## Computed band gap and lattice parameter a of crystals of space group Fm-3m that contain iodine

Here are 8 crystals of space group Fm-3m that contain iodine with their band gap and lattice parameter a, calculated with PBEsol using VASP.

```
crystal    band gap (eV)  a (Å)
Rb2PdI6             0.00  11.04
K2ScCuI6            1.55  11.30
Cs2GeI6             0.00  11.33
Tl6I3N              0.00  11.62
K2LiSbI6            1.63  11.70
Rb2LiSbI6           1.64  11.74
Cs2LiSbI6           1.65  11.79
Li6MgI8             3.40  11.81
```

There is a tendency for a larger lattice parameter a to come with a larger band gap. Tl6I3N and K2ScCuI6 go the other way. The lattice parameter a is 11.62 Å for Tl6I3N and 11.30 Å for K2ScCuI6, so larger for Tl6I3N, but the band gap of Tl6I3N is smaller, 0.00 eV against 1.55 eV. Down the group, the lattice parameter a increases step by step: K2LiSbI6 11.70 Å, Rb2LiSbI6 11.74 Å, Cs2LiSbI6 11.79 Å.